# Density of states near the Fermi level, mean nearest-neighbour distance and density of crystals that contain tin

Calculations with TPSS in VASP yielded the density of states near the Fermi level, mean nearest-neighbour distance and density of 12 crystals that contain tin, which are listed below. Unlike the other columns, the mean atomic mass is determined by the formula alone and is not a result of the calculations.

| crystal | structure | DOS within 0.2 eV of the Fermi level (states/eV per atom) | mean nearest-neighbour distance (Å) | density (g/cm³) | mean atomic mass (u) |
|---|---|---|---|---|---|
| Si2Ge2SnC | Imm2 | 0.24 | 2.25 | 4.7 | 55 |
| Si2Sn | P-3m1 | 0.31 | 2.46 | 4.0 | 58 |
| Ti3Sn | P6_3/mmc | 1.04 | 2.90 | 6.2 | 66 |
| Si4GeSn3 | P2 | 0.03 | 2.50 | 4.3 | 68 |
| MgCuSn | half-Heusler | 0.34 | 2.68 | 5.8 | 69 |
| RuSnAs2 | R3m | 0.62 | 2.46 | 6.3 | 92 |
| GeSn | P2/c | 0.43 | 2.75 | 6.8 | 96 |
| SiSn3 | R3m | 0.06 | 2.69 | 5.0 | 96 |
| CaSn2Sb2 | P-3m1 | 0.54 | 3.10 | 5.4 | 104 |
| PdSn | R-3m | 0.54 | 2.81 | 9.9 | 113 |
| InPdSn2 | P-3m1 | 0.40 | 2.77 | 7.9 | 115 |
| LaSn3 | Cu3Au type | 0.59 | 3.38 | 7.5 | 124 |

The mean nearest-neighbour distance is largest for LaSn3 (3.38 Å) and smallest for Si2Ge2SnC (2.25 Å). There is a tendency for the mean atomic mass to increase along with the mean nearest-neighbour distance: crystals with a larger mean nearest-neighbour distance mostly have a higher mean atomic mass. Not all crystals follow this pattern. The mean nearest-neighbour distance is larger for Ti3Sn (2.90 Å) than for SiSn3 (2.69 Å), whereas the mean atomic mass of Ti3Sn (66 u) is lower than that of SiSn3 (96 u). The trend is also broken by CaSn2Sb2 relative to InPdSn2: despite a larger mean nearest-neighbour distance (3.10 Å versus 2.77 Å), CaSn2Sb2 shows a mean atomic mass of 104 u, which is lower than the 115 u of InPdSn2.